## Computed mean nearest-neighbour distance, minimum direct gap and ionisation energy of films with (11-20) faces

We calculated the mean nearest-neighbour distance, minimum direct gap and ionisation energy of 10 films with (11-20) faces with PBE, using GPAW, and the results are collected in the table.

<table>
<tr><th>crystal</th><th>crystal structure</th><th>film</th><th>mean nearest-neighbour distance (Å)</th><th>minimum direct gap (eV)</th><th>ionisation energy (eV)</th></tr>
<tr><td>K4ZnP2(11-20)</td><td>R-3m</td><td>14.1 Å</td><td>2.7971</td><td>0.5</td><td>2.78</td></tr>
<tr><td>K4BeAsP(11-20)</td><td>R3m</td><td>11.3 Å</td><td>2.6967</td><td>0.6</td><td>2.67</td></tr>
<tr><td>LiGaAsI(11-20)</td><td>R3m</td><td>12.4 Å</td><td>2.5645</td><td>1.1</td><td>5.03</td></tr>
<tr><td>Ga2SbAs(11-20)</td><td>R3m</td><td>6.3 Å</td><td>2.5394</td><td>0.5</td><td>4.80</td></tr>
<tr><td>Cd2SeS(11-20)</td><td>R-3m</td><td>4.0 Å</td><td>2.5309</td><td>1.1</td><td>5.36</td></tr>
<tr><td>GaCuTe2(11-20)</td><td>R-3m</td><td>4.0 Å</td><td>2.4708</td><td>1.5</td><td>5.17</td></tr>
<tr><td>Ga2AsP(11-20)</td><td>R3m</td><td>7.8 Å</td><td>2.4045</td><td>1.5</td><td>5.18</td></tr>
<tr><td>LiAlS2(11-20)</td><td>R3m</td><td>7.6 Å</td><td>2.2309</td><td>2.6</td><td>6.10</td></tr>
<tr><td>Rb2PdC2(11-20)</td><td>P-3m1</td><td>8.2 Å</td><td>2.1049</td><td>1.1</td><td>2.65</td></tr>
<tr><td>BaGeF6(11-20)</td><td>R-3m</td><td>3.7 Å</td><td>1.9481</td><td>5.9</td><td>8.74</td></tr>
</table>

If we compare the minimum direct gap with the mean nearest-neighbour distance, the one generally rises as the other falls, though not in every case. The tendency does not always hold. For GaCuTe2(11-20) the minimum direct gap is 1.5 eV, for Rb2PdC2(11-20) it is 1.1 eV. The mean nearest-neighbour distance of GaCuTe2(11-20) is 2.4708 Å, which is larger than the 2.1049 Å of Rb2PdC2(11-20).